The table below lists the distance to the site's neighbours and change in volume per atom of 21 point defects in crystals that contain aluminium, all calculated with PET-OMat-S in UPET 0.3.1.

```
crystal     crystal structure                                          defect  mean distance to neighbours (Å)  change in volume (%)
MnAlGe                 P4/nmm                                          25% Mg                             2.73                 5.900
ZrAl3                  I4/mmm                                        16.7% Hg                             2.98                 5.140
CsAlO2                  Fd-3m                      Hg-doped, cell of 32 atoms                             2.20                 4.002
YSc2Al2N5                R-3m                                           20% C                             2.25                 2.591
AlGa5Sb5As                 Cm                                          10% Sn                             2.81                 2.462
GaAlN2                   R-3m                                          25% Ge                             2.14                 2.120
AlN               zinc blende                       S-doped, cell of 54 atoms                             2.21                 2.056
AlGaIn2As4                I-4                      Sn-doped, cell of 32 atoms                             2.66                 1.986
AlPt3                  I4/mcm                      Sn-doped, cell of 32 atoms                             2.84                 1.396
Al2GaIn3N6                 Cm                      Mg-doped, cell of 36 atoms                             2.12                 1.387
InAlSb2                   R3m  25% Cd, −1% biaxial strain in the (0001) plane                             2.78                 1.192
BaHfAl6Ni4             P6/mmm                      Pt-doped, cell of 36 atoms                             2.62                 1.120
AlInSbP                  Pmm2                      Cd-doped, cell of 32 atoms                             2.71                 1.104
YScAl4N6                   Cm                       C-doped, cell of 36 atoms                             2.00                 0.918
Al8Co3Ir5                Amm2                                          20% Pd                             2.62                 0.807
Y4AlInN6                 P3m1                                         5.56% C                             2.37                 0.762
AlAs                NiAs type                      Ge-doped, cell of 72 atoms                             2.69                 0.150
Al3CuPt                 P-3m1                      Co-doped, cell of 30 atoms                             2.70                 0.044
AlGaInP3                 P3m1                      Sn-doped, cell of 24 atoms                             2.53                −0.077
AlGaBAs3                 P3m1                      Zn-doped, cell of 54 atoms                             2.40                −0.223
LaAlO3                   R-3c                      Er-doped, cell of 40 atoms                             2.66                −0.852
```

ZrAl3 with 16.7% Hg has the largest distance to the site's neighbours in the table at 2.98 Å, while C-doped YScAl4N6 has the smallest at 2.00 Å. The change in volume per atom does not follow the distance to the site's neighbours in any clear way in this set.